Volume per atom and formation energy of crystals that contain selenium: calculated values

For 15 crystals that contain selenium I computed the volume per atom and formation energy with mBEEF in VASP 6.6.1. The table gives the results. The mean atomic mass is not a calculated result but follows from the formula.

```
crystal	volume per atom (Å³)	formation energy (eV/atom)	mean atomic mass (u)
Sn3Te2Se (I4/mmm)	30.29	-0.2417	115.05
CdHg2Se3 (Cmc2_1)	29.54	-0.3583	125.08
Sn4TeSe3 (Cmmm)	28.43	-0.2808	104.92
KInSe2 (R-3m)	27.76	-0.9326	77.97
SnSe2 (Fd-3m)	27.62	-0.3146	92.22
AlSe (Pnnm)	26.92	-0.7643	52.98
Sn4Se5S3 (Cm)	26.21	-0.3517	80.49
PbSeS (P4/mbm)	25.87	-0.2744	106.08
SnSeS (P4/mbm)	24.40	-0.0885	76.58
Ga2GeSe (I-42d)	23.86	-0.2763	72.76
Cu2ZnSnSe4 (I-4)	23.36	-0.3973	78.38
HfZnCu2Se4 (I-4)	23.12	-0.6676	85.86
LiGaSeS (I2_12_12_1)	21.60	-1.0962	46.92
GaAg2BSe2S2 (C2)	20.56	-0.3650	64.79
Li2Al2SeS3 (C2)	20.39	-1.4378	30.37
```

Broadly, the volume per atom rises with the mean atomic mass across the table, though not in every case. This does not hold for HfZnCu2Se4 and AlSe. With 85.86 u against 52.98 u, HfZnCu2Se4 has the higher mean atomic mass, yet its volume per atom is smaller: 23.12 Å³ against 26.92 Å³. PbSeS likewise does not follow the tendency when compared with KInSe2. Its mean atomic mass is higher (106.08 u versus 77.97 u), but its volume per atom is smaller (25.87 Å³ versus 27.76 Å³). The largest volume per atom I found is that of Sn3Te2Se (30.29 Å³). The smallest volume per atom is that of Li2Al2SeS3 (20.39 Å³). The 3 crystals that contain gallium have a mean volume per atom of 22.01 Å³, the others one of 26.16 Å³. The calculations say nothing about whether each of these crystals can actually be made. Some are known only on paper.